Calculated mean nearest-neighbour distance and work function of films that contain lithium

The following data cover 9 films that contain lithium. For each crystal they give the mean nearest-neighbour distance and work function, calculated with PBE in VASP.

| crystal | crystal structure | film | mean nearest-neighbour distance (Å) | work function (eV) |
|---|---|---|---|---|
| Li2Zn3Au(111) | – | 11 Å, Au at the surface | 2.542 | 4.35 |
| Li5Al9In6(100) | – | 10 Å, In at the surface | 2.821 | 4.03 |
| Li2Zn3Cd(111) | – | 11 Å, Cd at the surface | 2.663 | 3.94 |
| Li2InAuO2(110) | – | 9 Å, Au at the surface | 2.081 | 4.55 |
| LiAg(110) | CsCl type | 9.0 Å | 2.723 | 3.47 |
| LiNiO2(001) | I4_1/amd | 6.3 Å | 1.940 | 4.97 |
| Li2Au3Sn(010) | C2/m | 4.2 Å | 2.649 | 3.67 |
| Li2HfPd4Sn(110) | – | 9 Å, Hf at the surface | 2.668 | 4.07 |
| Ca2Li(110) | – | 7 Å, Ca at the surface | 2.977 | 3.54 |

Crystals with a larger mean nearest-neighbour distance tend to have a smaller work function. A counterexample is found in Li5Al9In6(100) and Li2Au3Sn(010). With 2.821 Å against 2.649 Å, Li5Al9In6(100) has the larger mean nearest-neighbour distance. With 4.03 eV against 3.67 eV, its work function is still larger than that of Li2Au3Sn(010).